**Results for crystals that contain antimony: density and minimum optical phonon frequency**

Calculations with PBEsol, carried out in the unnamed code, provide the density and minimum optical phonon frequency of the 7 crystals that contain antimony listed below.

| crystal | density (g/cm³) | min. optical phonon at Γ (cm⁻¹) |
|---|---|---|
| GaIn3Sb4 (R3m) | 5.65 | 28 |
| Sr2Ti2Sb2OF2 (I4/mmm) | 5.49 | 78 |
| TaSbO4 (Cmmm) | 7.55 | -190 |
| AuPd2SnSb (P3m1) | 11.14 | 50 |
| BiSb (R3m) | 8.48 | 80 |
| Y2Mn2AlSb (Amm2) | 5.94 | 102 |
| YPtSb (half-Heusler) | 9.68 | 132 |

The highest minimum optical phonon frequency in the table belongs to YPtSb (132 cm⁻¹). The lowest belongs to TaSbO4 (-190 cm⁻¹). The minimum optical phonon frequency and the density of these crystals do not appear to be related in any clear way.

In the table of phonon frequencies, negative entries denote imaginary frequencies, which indicate that the structure is not stable in this form.